Maximum atomic spin moment and substitution energy of selected point defects in crystals that contain sulfur

For 12 point defects in crystals that contain sulfur I calculated maximum atomic spin moment and substitution energy with PBE. The runs were done in Quantum ESPRESSO 7.5, and the results are in the table.

```
crystal     crystal structure                                                             defect  max. spin moment of an atom (μB)  substitution energy (eV)
Ge2Se3S                    C2  Br-doped, +2% biaxial strain in the (100) plane, cell of 36 atoms                               0.1                     0.469
CaMg2S3O12             P6_3/m                                         Li-doped, cell of 36 atoms                               0.0                     3.695
CaS               zinc blende                                          P-doped, cell of 32 atoms                               0.5                     3.613
NiS                 rock salt                                         Bi-doped, cell of 28 atoms                               0.0                     0.764
S                      P3_121                                         Sb-doped, cell of 27 atoms                               0.2                     0.463
Li8S3O                  Pm-3m                                         As-doped, cell of 48 atoms                               0.3                     4.151
MnS                      R-3m                                         Fe-doped, cell of 28 atoms                               4.1                     1.054
Cu2ZnSnS4                 I-4                                          V-doped, cell of 32 atoms                               1.1                    −0.813
Cs4SnS4                 P-43m                                         Cl-doped, cell of 36 atoms                               0.1                    −0.870
Sn2Se3S                     –                                  Ga-doped, sheet, cell of 36 atoms                               0.1                     0.683
LiScS2                   R-3m                                         Sb-doped, cell of 28 atoms                               0.2                     3.954
FeCu2SnS4                Fmm2                                         Ge-doped, cell of 32 atoms                               3.0                     0.103
```

Sorted by substitution energy, the maximum atomic spin moment values are scattered without a clear pattern.